### Distance to the site's neighbours and change in volume per atom of lanthanum-doped crystals that contain titanium

Unnamed-code calculations with r2SCAN gave the distance to the site's neighbours and change in volume per atom of the 7 lanthanum-doped crystals that contain titanium tabulated below.

```
crystal     crystal structure                      defect  mean distance to neighbours (Å)  change in volume (%)
TiO2                 I4_1/amd  La-doped, cell of 30 atoms                            2.316                 7.590
Ti                        hcp  La-doped, cell of 36 atoms                            3.026                 2.134
ThTiB4                   Cmmm  La-doped, cell of 24 atoms                            2.937                 0.560
Sr2TiRuO6              P4/mmm  La-doped, cell of 40 atoms                            2.724                 0.404
SrTiO3                 I4/mcm  La-doped, cell of 40 atoms                            2.724                 0.245
BaSrHfTiO6              F-43m  La-doped, cell of 40 atoms                            2.776                -0.515
BaSrTi2O6                  Cm  La-doped, cell of 40 atoms                            2.723                -0.899
```

Of these crystals, La-doped TiO2 has the largest change in volume per atom, at 7.590 %, and La-doped BaSrTi2O6 the smallest change in volume per atom, at -0.899 %. Across these crystals, change in volume per atom and distance to the site's neighbours vary without a clear connection. The change in volume per atom averages -0.191 % among the 4 crystals that contain strontium and 3.428 % among the others.